Calculated density of states near the Fermi level and formation energy of crystals of space group Cmmm that contain palladium

The following 10 crystals of space group Cmmm that contain palladium are shown with density of states near the Fermi level and formation energy. The calculations used PBE and were run in Quantum ESPRESSO 7.5.

| crystal | DOS within 0.2 eV of the Fermi level (states/eV per atom) | formation energy (eV/atom) |
|---|---|---|
| Fe3Co2Pd | 1.0 | 0.0171 |
| MgPdF4 | 0.9 | −2.2250 |
| FeCoPd2 | 0.9 | −0.0116 |
| Ag3Pd | 0.3 | −0.0483 |
| MgPd3 | 0.7 | −0.4545 |
| FeNiPdPt | 1.0 | −0.0738 |
| Ni3Pd | 1.5 | 0.1523 |
| CoNi2Pd | 1.4 | 0.0671 |
| LaGa2Pd | 0.6 | −0.7618 |
| CoNiPdPt | 1.2 | 0.0169 |

A higher density of states near the Fermi level goes with a higher formation energy in most cases here. This does not hold for MgPdF4 and Ag3Pd. MgPdF4 has the higher density of states near the Fermi level of the two, 0.9 states/eV per atom against 0.3 states/eV per atom. Its formation energy of −2.2250 eV/atom is lower than the −0.0483 eV/atom of Ag3Pd. Ni3Pd has the highest density of states near the Fermi level in the table, 1.5 states/eV per atom. Ag3Pd has the lowest density of states near the Fermi level, 0.3 states/eV per atom.